The table below listed the surface energy and mean nearest-neighbour distance of 13 films with (110) faces, all calculated with PET-OMat-S in UPET 0.3.1.

| crystal | crystal structure | film | surface energy (J/m²) | mean nearest-neighbour distance (Å) |
|---|---|---|---|---|
| ZnSe(110) | zinc blende | 6.0 Å | 0.335 | 2.4335 |
| Al2AgPd(110) | Heusler | 11.1 Å | 0.726 | 2.6543 |
| AlGaAu(110) | half-Heusler | 4.3 Å | 0.824 | 2.5945 |
| ScAlAg2(110) | Heusler | 9.2 Å | 1.115 | 2.8255 |
| Zn2NiCu(110) | Pmmm | 10.4 Å | 1.220 | 2.5301 |
| ScAuGe(110) | half-Heusler | 8.9 Å | 1.297 | 2.6771 |
| TiSiGe(110) | F222 | 6.3 Å | 1.470 | 2.4732 |
| VPtSi(110) | half-Heusler | 6.1 Å | 1.708 | 2.4592 |
| GaN(110) | zinc blende | 14.6 Å | 1.744 | 1.9400 |
| AlFe(110) | CsCl type | 6.0 Å | 1.964 | 2.4737 |
| FeCo(110) | CsCl type | 5.9 Å | 2.346 | 2.4220 |
| MnFe2Co(110) | P4mm | 5.9 Å | 2.452 | 2.4052 |
| HfC(110) | rock salt | 9.8 Å | 3.321 | 2.2137 |

Of all entries, ScAlAg2(110) had the largest mean nearest-neighbour distance (2.8255 Å) and GaN(110) the smallest mean nearest-neighbour distance (1.9400 Å). The table showed a tendency for the mean nearest-neighbour distance to be smaller in crystals whose surface energy was higher. For ScAuGe(110) compared with ZnSe(110), the tendency was reversed. The surface energy was 1.297 J/m² against 0.335 J/m², while the mean nearest-neighbour distance was 2.6771 Å against 2.4335 Å, so ScAuGe(110) had the higher surface energy and still the larger mean nearest-neighbour distance.